**Calculated substitution energy and distance to the site's neighbours of point defects in crystals that contain indium**

Below are 15 point defects in crystals that contain indium with their substitution energy and distance to the site's neighbours. All values come from PBEsol calculations run in VASP.

```json
[
  {"crystal": "In4CN3", "crystal structure": "Pm-3m", "defect": "P-doped, cell of 32 atoms", "substitution energy (eV)": -1.5, "mean distance to neighbours (Å)": 2.51},
  {"crystal": "GaInSbP", "crystal structure": "P3m1", "defect": "Cd-doped, cell of 36 atoms", "substitution energy (eV)": 0.0, "mean distance to neighbours (Å)": 2.66},
  {"crystal": "GaIn2As3", "crystal structure": "I-4m2", "defect": "Se-doped, cell of 30 atoms", "substitution energy (eV)": 0.0, "mean distance to neighbours (Å)": 2.67},
  {"crystal": "In3AsP2", "crystal structure": "I-4m2", "defect": "Sb-doped, cell of 30 atoms", "substitution energy (eV)": 0.5, "mean distance to neighbours (Å)": 2.76},
  {"crystal": "Ga5InAs4P2", "crystal structure": "P3m1", "defect": "Zn-doped, cell of 36 atoms", "substitution energy (eV)": 0.5, "mean distance to neighbours (Å)": 2.42},
  {"crystal": "InSb3Te6", "crystal structure": "–", "defect": "Bi-doped, sheet, cell of 20 atoms", "substitution energy (eV)": 0.6, "mean distance to neighbours (Å)": 2.99},
  {"crystal": "InAgS2", "crystal structure": "I-42d", "defect": "Hg-doped, cell of 32 atoms", "substitution energy (eV)": 0.7, "mean distance to neighbours (Å)": 2.59},
  {"crystal": "InAlSb2", "crystal structure": "P-4m2", "defect": "Ni-doped, −2.25% biaxial strain in the (001) plane, cell of 32 atoms", "substitution energy (eV)": 0.9, "mean distance to neighbours (Å)": 2.43},
  {"crystal": "InCuSe2", "crystal structure": "I-42d", "defect": "Sn-doped, cell of 32 atoms", "substitution energy (eV)": 0.9, "mean distance to neighbours (Å)": 2.72},
  {"crystal": "Al2InAs3", "crystal structure": "P3m1", "defect": "Zn-doped, cell of 24 atoms", "substitution energy (eV)": 1.0, "mean distance to neighbours (Å)": 2.46},
  {"crystal": "GaIn5N6", "crystal structure": "P31m", "defect": "Zn-doped, cell of 36 atoms", "substitution energy (eV)": 1.4, "mean distance to neighbours (Å)": 2.08},
  {"crystal": "GaInP2", "crystal structure": "Cm", "defect": "Fe-doped, cell of 32 atoms", "substitution energy (eV)": 1.8, "mean distance to neighbours (Å)": 2.29},
  {"crystal": "InN", "crystal structure": "wurtzite", "defect": "C-doped, cell of 36 atoms", "substitution energy (eV)": 3.3, "mean distance to neighbours (Å)": 2.16},
  {"crystal": "Sc5InN6", "crystal structure": "P-3m1", "defect": "C-doped, cell of 36 atoms", "substitution energy (eV)": 4.1, "mean distance to neighbours (Å)": 2.27},
  {"crystal": "Al5InN6", "crystal structure": "P3m1", "defect": "Zn-doped, cell of 48 atoms", "substitution energy (eV)": 4.2, "mean distance to neighbours (Å)": 1.99}
]
```

Of all entries, Zn-doped Al5InN6 reaches the highest substitution energy with 4.2 eV, while P-doped In4CN3 stays at -1.5 eV, the lowest value listed. The substitution energy and the distance to the site's neighbours tend to move in opposite directions: where the substitution energy is higher, the distance to the site's neighbours is usually smaller. The tendency does not hold for Bi-doped InSb3Te6 and P-doped In4CN3. With a substitution energy of 0.6 eV against -1.5 eV, Bi-doped InSb3Te6 still has a distance to the site's neighbours of 2.99 Å, which is larger than the 2.51 Å of P-doped In4CN3. The 5 crystals that contain nitrogen have a mean substitution energy of 2.3 eV, the others one of 0.7 eV. The pure elements serve as the reservoir for added or removed atoms, and all defects are neutral.